Computed net spin moments per atom: crystals of three elements

For 7 crystals of three elements, net spin moments per atom were calculated with r2SCAN, using the unnamed code. Mean atomic masses come from the formulas, not from the calculations.

```
crystal	mean atomic mass (u)	net moment per atom (μB)
MgVO3 (Cmcm)	24.6	0.20
NaNiO2 (C2/m)	28.4	0.00
TiVO3 (R3c)	29.4	0.60
V2Zn3Al3 (C222)	47.4	0.38
MnWO4 (P2/c)	50.5	0.83
Gd3GaO6 (R3)	63.7	2.10
Co3Cu3Sb2 (P-4m2)	76.4	0.54
```

- Of all crystals here, Gd3GaO6 has the largest net spin moment per atom and NaNiO2 the smallest.
- Where the mean atomic mass is higher, the net spin moment per atom is usually larger too.
- The trend fails for Co3Cu3Sb2 against MnWO4. Mean atomic mass: 76.4 u and 50.5 u. Net spin moment per atom: 0.54 μB and 0.83 μB. So Co3Cu3Sb2 has the higher mean atomic mass, yet its net spin moment per atom is smaller.